Crystals of space group Fm-3m and their computed volume per atom and density

This table covers 11 crystals of space group Fm-3m. The columns give volume per atom and density, calculated with PBE using VASP 6.6.1. The mean atomic mass column is derived from the formula alone.

```json
[
  {"crystal": "In3Sb", "volume per atom (Å³)": 28.2, "density (g/cm³)": 6.9, "mean atomic mass (u)": 116.6},
  {"crystal": "Mn3Sn", "volume per atom (Å³)": 14.4, "density (g/cm³)": 8.2, "mean atomic mass (u)": 70.9},
  {"crystal": "Ca2SiSe6", "volume per atom (Å³)": 23.9, "density (g/cm³)": 4.5, "mean atomic mass (u)": 64.7},
  {"crystal": "Fe3Cl", "volume per atom (Å³)": 13.3, "density (g/cm³)": 6.3, "mean atomic mass (u)": 50.7},
  {"crystal": "TaSi7", "volume per atom (Å³)": 27.3, "density (g/cm³)": 2.9, "mean atomic mass (u)": 47.2},
  {"crystal": "BaBe3", "volume per atom (Å³)": 18.8, "density (g/cm³)": 3.6, "mean atomic mass (u)": 41.1},
  {"crystal": "RuP7", "volume per atom (Å³)": 14.2, "density (g/cm³)": 4.6, "mean atomic mass (u)": 39.7},
  {"crystal": "Al7Cu", "volume per atom (Å³)": 15.7, "density (g/cm³)": 3.3, "mean atomic mass (u)": 31.6},
  {"crystal": "VBe3", "volume per atom (Å³)": 9.4, "density (g/cm³)": 3.4, "mean atomic mass (u)": 19.5},
  {"crystal": "B", "volume per atom (Å³)": 6.5, "density (g/cm³)": 2.8, "mean atomic mass (u)": 10.8},
  {"crystal": "BeB12", "volume per atom (Å³)": 7.7, "density (g/cm³)": 2.3, "mean atomic mass (u)": 10.7}
]
```

Of all entries, In3Sb has the largest volume per atom (28.2 Å³). B has the smallest (6.5 Å³). Where the volume per atom is larger, the mean atomic mass is usually higher too. The tendency does not hold for TaSi7 and Mn3Sn. TaSi7 has a larger volume per atom (27.3 Å³ vs. 14.4 Å³). Its mean atomic mass is nonetheless lower (47.2 u vs. 70.9 u).